### Table of density of states near the Fermi level and density for crystals that contain antimony

For 9 crystals that contain antimony, the density of states near the Fermi level and density were calculated with PW91 using GPAW. The results are collected in the following table. The column for mean atomic mass requires no calculation, since it is determined by the chemical formula.

<table>
<tr><th>crystal</th><th>DOS within 0.2 eV of the Fermi level (states/eV per atom)</th><th>density (g/cm³)</th><th>mean atomic mass (u)</th></tr>
<tr><td>AuPdSnSb (P3m1)</td><td>0.415</td><td>10.1</td><td>136</td></tr>
<tr><td>InAgAuSb (P3m1)</td><td>0.366</td><td>9.5</td><td>135</td></tr>
<tr><td>InAuPdSb (P3m1)</td><td>0.364</td><td>10.2</td><td>135</td></tr>
<tr><td>InCuAuSb (P3m1)</td><td>0.334</td><td>9.6</td><td>124</td></tr>
<tr><td>SnSb (rock salt)</td><td>0.463</td><td>6.8</td><td>120</td></tr>
<tr><td>AgPdSnSb (P3m1)</td><td>0.417</td><td>8.4</td><td>114</td></tr>
<tr><td>NiSb (rock salt)</td><td>0.657</td><td>8.2</td><td>90</td></tr>
<tr><td>NiSb (zinc blende)</td><td>0.851</td><td>6.5</td><td>90</td></tr>
<tr><td>NiSb (NiAs type)</td><td>0.539</td><td>8.5</td><td>90</td></tr>
</table>

In general, the density is lower where the density of states near the Fermi level is higher. The trend does not hold for all pairs. The density of states near the Fermi level of AuPdSnSb is higher than that of InAgAuSb (0.415 states/eV per atom against 0.366 states/eV per atom), but its density is higher (10.1 g/cm³ against 9.5 g/cm³).

A comparison of group means shows that the 3 crystals that contain nickel average 0.682 states/eV per atom in density of states near the Fermi level, and the others 0.393 states/eV per atom. Of all crystals listed, NiSb (zinc blende) shows the highest density of states near the Fermi level (0.851 states/eV per atom). At the other end of the range stands InCuAuSb, with 0.334 states/eV per atom. With PW91, calculated volumes are usually a little too large. The densities are correspondingly slightly low.